Calculated mean nearest-neighbour distance, net spin moment per atom and formation energy of crystals that contain nickel

We report the mean nearest-neighbour distance, net spin moment per atom and formation energy of 14 crystals that contain nickel, calculated at the PBEsol level with VASP. The formula alone determines the mean atomic mass listed in the table.

```
crystal             mean atomic mass (u)  mean nearest-neighbour distance (Å)  net moment per atom (μB)  formation energy (eV/atom)
Fe2NiPdB2 (Cm)                     49.74                                 2.11                      0.72                     −0.2022
Fe2CoNi (R-3m)                     57.33                                 2.48                      1.73                      0.0529
FeCoNi6 (Fm-3m)                    58.37                                 2.46                      1.01                     −0.0266
Co4Ni (C2/m)                       58.89                                 2.44                      1.41                      0.0131
ZnFe2Ni (P4/mmm)                   58.94                                 2.48                      1.35                     −0.0161
Ni3Cu (Cu3Au type)                 59.91                                 2.46                      0.35                      0.0343
Al3CoNiIr (P4mm)                   65.13                                 2.49                      0.09                     −0.7407
Co2NiAg (P4/mmm)                   71.11                                 2.53                      1.00                      0.3345
LaZnCo2Ni2 (Ama2)                  73.26                                 2.49                      0.39                     −0.1674
CoNi3Cu2Sn2 (Pm)                   74.94                                 2.55                      0.05                     −0.0946
CoNi2Pt (P2/m)                     92.85                                 2.54                      0.84                     −0.0238
Co5Ni2Pt3 (P3m1)                   99.73                                 2.47                      1.06                      0.0736
Fe2Co2NiPt3 (I4mm)                109.19                                 2.53                      1.29                     −0.0558
FeNiPt2 (P4/mmm)                  126.17                                 2.63                      1.17                     −0.1876
```

Where the mean nearest-neighbour distance is larger, the mean atomic mass is usually higher too. This does not hold for Co2NiAg and Co5Ni2Pt3: Co2NiAg has the larger mean nearest-neighbour distance (2.53 Å against 2.47 Å), but its mean atomic mass is lower (71.11 u against 99.73 u). A further exception is Fe2CoNi: its mean nearest-neighbour distance of 2.48 Å is larger than the 2.46 Å of Ni3Cu, yet its mean atomic mass of 57.33 u is lower than that of Ni3Cu (59.91 u). Nearly the same mean nearest-neighbour distance (2.46 Å, 2.47 Å) does not imply similar mean atomic mass, as Ni3Cu (59.91 u) and Co5Ni2Pt3 (99.73 u) show.